Films with (0001) faces: electron affinity, ionisation energy and band gap

Here we look at 8 films with (0001) faces. Their electron affinity, ionisation energy and band gap were calculated with HSEsol, using VASP 6.6.1, and are given in the table. For the crystal structures we relied on a previous relaxation done with r2SCAN.

| crystal | crystal structure | film | electron affinity (eV) | ionisation energy (eV) | band gap (eV) |
|---|---|---|---|---|---|
| Ge(0001) | P6_3/mmc | 13.4 Å, H-capped | 3.76 | 4.7 | 0.91 |
| Te(0001) | P3_121 | 6.0 Å | 5.57 | 6.1 | 0.53 |
| ScInO3(0001) | R-3 | 4.8 Å | 2.80 | 6.3 | 3.55 |
| C(0001) | P6_3/mmc | 16.5 Å, H-capped | 0.80 | 3.9 | 3.12 |
| Y2O3(0001) | P-3m1 | 11.6 Å | 1.87 | 7.4 | 5.57 |
| Na3Bi(0001) | P6_3/mmc | 9.6 Å | 2.60 | 3.1 | 0.55 |
| GeO2(0001) | P3_221 | 9.5 Å | 4.15 | 9.6 | 5.45 |
| Sn3N4(0001) | P6_3/m | 8.6 Å | 5.54 | 6.5 | 0.95 |

When we compare the band gap with the ionisation energy, we see that a larger band gap usually comes with a higher ionisation energy. One case that goes against this is C(0001) compared with Te(0001). With a band gap of 3.12 eV against 0.53 eV, C(0001) has the larger band gap, but its ionisation energy of 3.9 eV is lower than the 6.1 eV of Te(0001). For the 3 crystals in the table that contain oxygen, the mean band gap comes to 4.86 eV. For all the others it is 1.21 eV.